This memo reports mean nearest-neighbour distance and band gap for 12 crystals that contain barium. All values come from WC calculations in GPAW.

```
crystal              structure  mean nearest-neighbour distance (Å)  band gap (eV)
BaSe                 CsCl type                               3.4039           1.04
BaSnTe2                   R-3m                               3.2684           1.19
BaMgSi                  P4/nmm                               3.0097           0.00
BaSnO3        cubic perovskite                               2.2324           0.84
BaTiO3        cubic perovskite                               2.1561           1.77
BaLiF3        cubic perovskite                               2.1547           6.56
BaTiO3                    Amm2                               2.0762           2.07
BaTiO3                     R3m                               2.0676           2.23
BaNaPdH3              P6_3/mmc                               2.0295           1.38
Ba2NaLiPd2H6             P-3m1                               2.0210           1.24
BaTiF6                    R-3m                               1.9848           4.51
BaSiF6                    R-3m                               1.8446           7.66
```

BaSiF6 has the largest band gap in the table, at 7.66 eV, and BaMgSi the smallest, at 0.00 eV. A larger mean nearest-neighbour distance usually goes with a smaller band gap in this set. BaLiF3 and Ba2NaLiPd2H6 go the other way. BaLiF3 has the larger mean nearest-neighbour distance, 2.1547 Å against 2.0210 Å, and still its band gap is larger, 6.56 eV against 1.24 eV. With a mean nearest-neighbour distance of 2.0210 Å for Ba2NaLiPd2H6 and 1.9848 Å for BaTiF6, the two match closely, yet their band gaps differ clearly: 1.24 eV against 4.51 eV.

WC usually gives band gaps smaller than the measured values.